Each row of the table is one of 6 crystals of three elements. The columns hold basal-plane phonon-limited resistivity at 300 K, elastic constant C11, electron mean free path at 300 K and density. These were obtained from calculations with PBEsol in the unnamed plane-wave code.

```
crystal   structure  basal-plane phonon-limited resistivity at 300 K (μΩ cm)  C11 (GPa)  electron mean free path at 300 K (nm)  density (g/cm³)
Ti2CO          R-3m                                                    10.52      442.9                                    6.6              5.3
TiMoN        I4_1md                                                    79.76      452.0                                    1.6              7.4
TaNi6Si4      P-6m2                                                    59.27      310.1                                    4.7              8.4
HfTiSi        P-62m                                                    57.49      281.7                                    8.9              8.4
Zr2WSi2      P4/mbm                                                    34.97      349.6                                    9.8              8.4
Al5RhW2      P4/mmm                                                    55.39      242.9                                    2.9              8.5
```

- The density ranges from 5.3 g/cm³ for Ti2CO to 8.5 g/cm³ for Al5RhW2.
- As a rule, the density is lower in crystals whose elastic constant C11 is higher.
- Compare TiMoN with Ti2CO. The elastic constant C11 is 452.0 GPa for TiMoN and 442.9 GPa for Ti2CO, so it is higher for TiMoN. The density is 7.4 g/cm³ for TiMoN and 5.3 g/cm³ for Ti2CO, which is higher for TiMoN.
- The mean density is 7.0 g/cm³ for the 3 crystals that contain titanium and 8.4 g/cm³ for all others.